I ran r2SCAN0 calculations in the unnamed code for 10 crystals of two elements, and the table gives their minimum direct gaps. I took the structures from an earlier relaxation with PBE. The mean atomic mass is fixed by the formula of each crystal, so it is not an output of the calculations.

| crystal | structure | mean atomic mass (u) | minimum direct gap (eV) |
|---|---|---|---|
| MgS | rock salt | 28 | 5.997 |
| Ta2O5 | Cmmm | 63 | 5.217 |
| CdS | wurtzite | 72 | 3.086 |
| CdTe | wurtzite | 120 | 2.433 |
| CdSe | wurtzite | 96 | 2.421 |
| YbSe | rock salt | 126 | 2.264 |
| YbS | rock salt | 103 | 1.964 |
| CoP2 | P2_1/c | 40 | 1.712 |
| YbO | rock salt | 95 | 1.554 |
| InN | wurtzite | 64 | 1.394 |

Knowing the mean atomic mass of a crystal in this set says little about its minimum direct gap. For Ta2O5 the minimum direct gap is 5.217 eV and for InN it is 1.394 eV, a clear difference, even though their mean atomic mass values, 63 u and 64 u, are nearly the same.